**Computed volume per atom and band gap of crystals of space group P-4m2**

We run the unnamed code with r2SCAN+rVV10 on 12 crystals of space group P-4m2 and report their calculated volume per atom and band gap in the table. The column for mean atomic mass follows directly from each formula and involves no calculation of the crystal.

| crystal | volume per atom (Å³) | band gap (eV) | mean atomic mass (u) |
|---|---|---|---|
| ZnCuO2 | 11.42 | 0.0 | 40.23 |
| MgZn3O4 | 11.70 | 1.7 | 35.56 |
| ScAlN2 | 12.30 | 2.5 | 24.99 |
| Li2MnCoP2 | 13.15 | 0.0 | 31.62 |
| ZrTiNi2Ge2 | 15.67 | 0.8 | 66.96 |
| GaAlP2 | 20.28 | 1.8 | 39.66 |
| SiGeS4 | 21.52 | 1.7 | 38.16 |
| LuScAu2Sn2 | 22.96 | 0.2 | 141.88 |
| SiSnS4 | 23.28 | 1.7 | 45.84 |
| SiPbS4 | 23.83 | 0.9 | 60.59 |
| Ge3Sn | 25.48 | 0.0 | 84.15 |
| MgHgI4 | 40.14 | 2.1 | 122.08 |

Where the mean atomic mass is higher, the volume per atom is usually larger too. An exception is ZnCuO2, whose mean atomic mass of 40.23 u is higher than that of Li2MnCoP2 (31.62 u), while its volume per atom, 11.42 Å³, is smaller than that of Li2MnCoP2, 13.15 Å³. The tendency also fails for ZrTiNi2Ge2 and SiGeS4. Here ZrTiNi2Ge2 reaches 66.96 u in mean atomic mass against 38.16 u for SiGeS4, so its mean atomic mass is higher, yet its volume per atom is smaller, with 15.67 Å³ against 21.52 Å³.